## Crystals that contain sulfur and their calculated minimum direct gap and volume per atom

The table lists the minimum direct gap and volume per atom of 11 crystals that contain sulfur, as calculated with r2SCAN+D4 in the unnamed plane-wave code.

| crystal | minimum direct gap (eV) | volume per atom (Å³) |
|---|---|---|
| SiS2 (C222_1) | 3.10 | 23.49 |
| KAuS (Cmcm) | 2.66 | 26.82 |
| MgCdS2 (P3m1) | 2.53 | 23.78 |
| Mg2Cd3S5 (I-4m2) | 2.37 | 23.99 |
| RbK5S6 (Amm2) | 2.10 | 30.79 |
| AlCuS2 (P6_3/mmc) | 1.95 | 18.26 |
| Ga3InS4 (P3m1) | 1.80 | 22.76 |
| Cu2SiS3 (Cmc2_1) | 1.78 | 17.22 |
| CaCu2S2 (P-3m1) | 1.68 | 16.87 |
| AgGaS2 (I-42d) | 1.61 | 21.23 |
| In2S3 (R-3c) | 1.32 | 22.08 |

Crystals with a larger minimum direct gap tend to have a larger volume per atom as well. Against this trend, the volume per atom of SiS2 (23.49 Å³) is smaller than that of RbK5S6 (30.79 Å³), even though the minimum direct gap of SiS2 (3.10 eV) is larger than that of RbK5S6 (2.10 eV).